# Crystals of space group R3 compared by elastic constant C44, mean nearest-neighbour distance, elastic constant C12 and elastic constant C13

Listed below are elastic constant C44, mean nearest-neighbour distance, elastic constant C12 and elastic constant C13 of 17 crystals of space group R3. Every value was calculated with SevenNet-0 using SevenNet 0.13.0.

```
crystal     C44 (GPa)  mean nearest-neighbour distance (Å)  C12 (GPa)  C13 (GPa)
In6AsP5          25.9                                 2.58       39.9      34.75
TaMnMoP3         89.9                                 2.39      117.0     155.18
Ga6AsP5          27.7                                 2.39       53.0      46.96
Al6AsP5          29.9                                 2.39       67.3      56.56
Fe4Si3Sn         45.5                                 2.34      112.7     123.98
KNaBi2O6         15.0                                 2.22       58.5      21.72
ZrHf3WMoN6       81.6                                 2.22      157.2     181.71
GaInSn2O6        45.5                                 2.09      129.9      99.79
Sc3InO6          69.2                                 2.09      141.2     110.57
MgHfCdGeO6       78.4                                 1.99      126.8     111.09
AlInGeSnO6       33.2                                 1.99      118.8      86.96
Mg2ZrGeO6        63.2                                 1.99      121.1      74.66
TiAl2BiO6        62.1                                 1.97      135.8      87.58
HfZn2GeO6        78.6                                 1.96      159.3     131.80
Ti2ZnNiO6        40.8                                 1.92      139.9     101.85
Si3Ge3N8        100.3                                 1.77      141.7     117.18
NaH6SO6F         15.2                                 1.17       29.6      36.79
```

A tendency is clear: where the elastic constant C44 is higher, the elastic constant C13 is mostly higher too. Mg2ZrGeO6 runs against this: its elastic constant C44 is higher than that of Ti2ZnNiO6 (63.2 GPa against 40.8 GPa), yet its elastic constant C13, 74.66 GPa, is lower than the 101.85 GPa of Ti2ZnNiO6. In the series Al6AsP5 56.56 GPa, Ga6AsP5 46.96 GPa, In6AsP5 34.75 GPa, one element is replaced by the next one down its group each time, and the elastic constant C13 decreases at each step. The elastic constant C13 is highest for ZrHf3WMoN6 (181.71 GPa) and lowest for KNaBi2O6 (21.72 GPa).

These calculations say nothing about whether each crystal can be made, and a few exist only on paper.